This table gives calculated values of volume per atom and density for 10 crystals that contain nitrogen. The calculations were done with PET-MAD-S 1.6 in UPET. Only the mean atomic mass column was not calculated in this way: it is taken from the formula.

| crystal | structure | volume per atom (Å³) | mean atomic mass (u) | density (g/cm³) |
|---|---|---|---|---|
| TaW3CN3 | P3m1 | 10.4 | 98.3 | 15.661 |
| NbW2CN2 | Cm | 10.5 | 83.4 | 13.176 |
| Zr4HfNb2N7 | C2/m | 11.7 | 59.1 | 8.368 |
| MgGePb2N4 | I-4 | 15.3 | 70.9 | 7.711 |
| AlGaIn4N6 | Cm | 13.9 | 53.3 | 6.388 |
| VN | WC type | 8.5 | 32.5 | 6.311 |
| Al3GaIn4N8 | Cm | 13.0 | 45.1 | 5.778 |
| TiNbN2 | P3m1 | 12.5 | 42.2 | 5.610 |
| YScN2 | C2/m | 13.1 | 40.5 | 5.140 |
| Sc2Al3InN6 | Amm2 | 10.1 | 30.8 | 5.058 |

The largest volume per atom in this table is that of MgGePb2N4, 15.3 Å³, while the smallest is that of VN, 8.5 Å³. For these crystals, the volume per atom and the mean atomic mass do not appear to be related in any clear way.